The table below holds the band gap and density for 11 crystals of space group R-3m that contain gallium. All values are computed with AM05 in VASP.

```
crystal     band gap (eV)  density (g/cm³)
CaGa2                 0.0             4.18
Li4GaIn2As            0.0             4.83
Sc4GaN5               0.3             4.90
Li4GaIn2Sb            0.0             5.03
GaInP2                0.0             5.60
Li4GaIn2Bi            0.0             5.81
Y4GaN5                0.5             6.19
Y3GaN4                0.6             6.25
Zn2GaIn3O8            1.5             6.54
Y2Ga3N5               1.2             6.70
GaIn4N5               0.3             8.35
```

The density ranges from 4.18 g/cm³ for CaGa2 up to 8.35 g/cm³ for GaIn4N5. I see a tendency for crystals with a higher density to have a larger band gap too, with some exceptions. Compare Li4GaIn2Bi with Sc4GaN5. With 5.81 g/cm³ against 4.90 g/cm³, Li4GaIn2Bi has a higher density, yet its band gap of 0.0 eV is smaller than the 0.3 eV of Sc4GaN5. The density rises at each step along Li4GaIn2As 4.83 g/cm³, Li4GaIn2Sb 5.03 g/cm³, Li4GaIn2Bi 5.81 g/cm³, where one element moves down its group. Of the crystals in the table, 5 contain nitrogen. Their mean density is 6.48 g/cm³, while the others average 5.33 g/cm³.